# Crystals that contain arsenic: elastic constant C13 and mean nearest-neighbour distance

Calculated here with PET-OMAD-S in UPET 0.3.1: elastic constant C13 and mean nearest-neighbour distance of 13 crystals that contain arsenic, one row per crystal.

| crystal | structure | C13 (GPa) | mean nearest-neighbour distance (Å) |
|---|---|---|---|
| Al3AsN2 | I-4m2 | 116.5 | 2.018 |
| InBAsP | R3m | 20.9 | 2.155 |
| GaIn2BAs4 | I-4 | 52.6 | 2.283 |
| Ga3AsP2 | P3m1 | 36.0 | 2.367 |
| Al3In2As2P3 | R3m | 38.4 | 2.412 |
| Al5SbAs2P2 | R3m | 38.0 | 2.425 |
| Ga3SbAs2 | I-4m2 | 42.0 | 2.498 |
| Zn4InAs3 | P4/mmm | 29.6 | 2.625 |
| SrAgAs | P4_2/mmc | 18.9 | 2.645 |
| Li2Ga2HgAs | P3m1 | 34.2 | 2.661 |
| Pd2BiAs | P-6m2 | 110.1 | 2.681 |
| AlGa2Sb4As | P-4m2 | 40.9 | 2.682 |
| Li2Ga2SnAs | P3m1 | 22.2 | 2.707 |

Across these crystals, mean nearest-neighbour distance and elastic constant C13 do not follow each other in any evident way. Li2Ga2SnAs has the largest mean nearest-neighbour distance of the set, 2.707 Å, while the smallest mean nearest-neighbour distance is that of Al3AsN2, 2.018 Å. Calculations of this type leave open whether all these crystals can be made, and a number of them exist only on paper.